Elastic constant C44, elastic constant C11 and density of states near the Fermi level for a set of crystals of two elements

For 11 crystals of two elements, the elastic constant C44, elastic constant C11 and density of states near the Fermi level were calculated with optB88-vdW, using SIESTA. The values are collected below. The column for mean atomic mass is taken from the formula alone.

```
crystal   structure  C44 (GPa)  C11 (GPa)  DOS within 0.2 eV of the Fermi level (states/eV per atom)  mean atomic mass (u)
TiRu      CsCl type      85.61        419                                                       0.27                  74.5
MgAg      CsCl type      49.86         85                                                       0.29                  66.1
ScSb      rock salt      26.56        158                                                       0.17                  83.4
AlCu      CsCl type      43.84         90                                                       0.34                  45.3
FeCl2          R-3m       8.65         71                                                       0.88                  42.2
MoP         WC type     159.02        324                                                       0.41                  63.5
CoPt3    Cu3Au type     101.63        301                                                       1.47                 161.0
ScP       rock salt      51.81        235                                                       0.12                  38.0
TiN       rock salt     166.89        600                                                       0.43                  30.9
MnPt3    Cu3Au type     110.63        283                                                       0.82                 160.0
TiPt      CsCl type      52.34        177                                                       1.49                 121.5
```

Of the crystals in the table, TiN has the highest elastic constant C11, 600 GPa, and FeCl2 the lowest, 71 GPa. On the whole, the elastic constant C44 rises with the elastic constant C11: where the elastic constant C11 is higher, the elastic constant C44 tends to be higher too. One case against the tendency: TiRu has an elastic constant C11 of 419 GPa and MnPt3 one of 283 GPa, but the elastic constant C44 of TiRu (85.61 GPa) is lower than that of MnPt3 (110.63 GPa). The mean elastic constant C11 is 399 GPa for the 3 crystals that contain titanium and 193 GPa for those that do not.